Bulk modulus and Young's modulus of crystals that contain titanium

We calculated the bulk modulus and Young's modulus of 11 crystals that contain titanium. The method was PBEsol, and the runs were done in the unnamed code.

```
crystal	bulk modulus (GPa)	Young's modulus (GPa)
Ti3MoN4 (Pmmm)	318	412.4
Ti3Ta3Al2 (R32)	150	145.1
TiGaAgRu (I-4m2)	177	96.7
TiTaSi (P-62m)	191	253.8
Ti2ZnCdO6 (R3)	172	144.4
Ti3Mo5 (Im-3m)	210	79.5
TiTaCN (P3m1)	305	415.9
TiSnO4 (Pmmm)	209	255.8
HfTiC2 (P4/mmm)	252	447.3
TiMoSi (Fmmm)	202	295.2
Ti2WMoSi4 (Pmm2)	179	237.6
```

Ti3MoN4 has the highest bulk modulus here, 318 GPa. Ti3Ta3Al2 has the lowest, 150 GPa. The bulk modulus and the Young's modulus tend to move together. A higher bulk modulus usually comes with a higher Young's modulus. There can be exceptions. Ti3Mo5 and Ti2WMoSi4 break the pattern. The bulk modulus of Ti3Mo5 is higher: 210 GPa against 179 GPa. But its Young's modulus is lower: 79.5 GPa against 237.6 GPa. The same thing happens with Ti3MoN4 and HfTiC2. Ti3MoN4 has a bulk modulus of 318 GPa, and HfTiC2 has 252 GPa. That gives Ti3MoN4 the higher bulk modulus. But in Young's modulus it is 412.4 GPa against 447.3 GPa, so Ti3MoN4's Young's modulus is lower. Ti3Mo5 and TiSnO4 almost match in bulk modulus: 210 GPa against 209 GPa. In Young's modulus they differ clearly: 79.5 GPa against 255.8 GPa.